The table below lists the formation energy and mean nearest-neighbour distance of 15 crystals that contain aluminium, calculated with r2SCAN in GPAW 26.7.0.

| crystal | formation energy (eV/atom) | mean nearest-neighbour distance (Å) |
|---|---|---|
| Zr10AlSnPb6 (P-31m) | -0.4929 | 2.92 |
| InAlSb2 (C222) | 0.0194 | 2.87 |
| TiAl3 (Cu3Au type) | -0.4159 | 2.80 |
| Al3Rh (Cu3Au type) | -0.5411 | 2.72 |
| Al5Mo3 (P4/mmm) | -0.1618 | 2.69 |
| Al2GaInSb4 (P-42m) | -0.2521 | 2.69 |
| Al5InSb6 (Pm) | -0.2677 | 2.68 |
| AlGaAg2Te4 (I-4) | -0.3953 | 2.67 |
| LiAl2 (fluorite) | 0.2333 | 2.58 |
| Al2CoRu (Heusler) | -0.6394 | 2.53 |
| Al5Cu4Ag (C2/m) | -0.1868 | 2.49 |
| ZrAlCN (R3m) | -0.9302 | 2.19 |
| AlBP2 (P3m1) | -0.3067 | 2.10 |
| Ta2Al3C4 (P6_3/mmc) | -0.3934 | 2.05 |
| AlNi3C (Pm-3m) | -0.1839 | 2.03 |

In this table, formation energy and mean nearest-neighbour distance show no clear relation. Among these crystals, ZrAlCN has the lowest formation energy (-0.9302 eV/atom) and LiAl2 the highest (0.2333 eV/atom). A similar formation energy does not mean a similar mean nearest-neighbour distance. AlGaAg2Te4 and Ta2Al3C4 have a formation energy of -0.3953 eV/atom and -0.3934 eV/atom, but a mean nearest-neighbour distance of 2.67 Å and 2.05 Å.